We calculated the volume per atom and band gap of 19 crystals of four elements at the r2SCAN level with VASP. The values are listed in the table below.

| crystal | structure | volume per atom (Å³) | band gap (eV) |
|---|---|---|---|
| Al2B4PN5 | P3m1 | 8.60 | 0.00 |
| AlInB2N4 | P-4m2 | 9.02 | 2.22 |
| Ti5NbC3N3 | Cm | 10.06 | 0.00 |
| SiGePb2O8 | I-4 | 10.95 | 0.22 |
| Zr2HfSiN4 | Pmm2 | 11.03 | 0.00 |
| Zr3NbMo2N6 | Cm | 11.49 | 0.00 |
| V2MnGa2Ni3 | Pn-3m | 11.79 | 0.00 |
| In3WMo2O12 | C2/m | 12.11 | 0.36 |
| Co3PtSi2Ge2 | Pm | 13.04 | 0.00 |
| BaSc2SnO6 | P4/mmm | 13.65 | 0.00 |
| BaSrHf2O6 | I-42m | 14.03 | 4.45 |
| Ba2HfNbO6 | Fm-3m | 14.10 | 0.00 |
| HfTa4NbSi12 | I222 | 14.68 | 0.00 |
| Ba2LaAu3O7 | Pmmm | 16.38 | 0.00 |
| YTaGa3Ag3 | P-4m2 | 18.40 | 0.00 |
| Pd2Sb2PBr | P2_1 | 21.42 | 0.00 |
| Hg4TeSe2S | P4/mmm | 24.55 | 0.00 |
| Ga2InSb2P | I-4m2 | 27.71 | 0.23 |
| Zn2HgTe2Se | P3m1 | 28.87 | 0.19 |

The band gap and the volume per atom do not appear to be correlated in any obvious way for these crystals. The volume per atom ranges from 8.60 Å³ for Al2B4PN5 to 28.87 Å³ for Zn2HgTe2Se.